Crystals that contain copper, minimum direct gaps

This entry lists 18 crystals that contain copper together with their minimum direct gaps, which I obtained from GLLB-SC calculations in GPAW 26.7.0. The crystal structures were relaxed beforehand with HSE06, not with the method used here. Mean atomic masses follow from the formulas and are given here only for comparison.

```
crystal     structure  minimum direct gap (eV)  mean atomic mass (u)
CuCSN             R3m                     4.24                  30.4
CuCSN          P6_3mc                     4.10                  30.4
CuScO2           R-3m                     4.89                  35.1
AlCuS2          I-42d                     3.81                  38.7
CaCu2O2      I4_1/amd                     3.18                  39.8
GaCuO2           R-3m                     2.96                  41.3
Cu2SiS3        Cmc2_1                     3.16                  41.9
ScCuS2           R-3m                     3.68                  43.2
SrCu2O2      I4_1/amd                     3.38                  49.3
GaCuS2          I-42d                     2.18                  49.3
Cu2ZnSnS4         I-4                     1.37                  54.9
CuBSe2          I-42d                     2.69                  58.1
BaCu2O2      I4_1/amd                     3.48                  59.3
GaCd2CuS4       I-42m                     2.03                  60.8
SrCuSeF        P4/nmm                     2.92                  62.3
GaCuSe2         I-42d                     1.05                  72.8
Al2CuAuSe4        I-4                     1.81                  78.8
InCuTe2         I-42d                     0.70                 108.4
```

The largest minimum direct gap here belongs to CuScO2, at 4.89 eV. At the other end is InCuTe2, with 0.70 eV. On the whole, the mean atomic mass is lower where the minimum direct gap is larger. BaCu2O2 does not fit this: its minimum direct gap is larger than that of GaCuO2 (3.48 eV against 2.96 eV), yet its mean atomic mass is higher (59.3 u against 41.3 u). SrCuSeF and Cu2ZnSnS4 likewise break the pattern. Of the two, SrCuSeF has the larger minimum direct gap, 2.92 eV against 1.37 eV for Cu2ZnSnS4. Even so, the mean atomic mass I obtained for SrCuSeF, 62.3 u, is higher than the 54.9 u of Cu2ZnSnS4.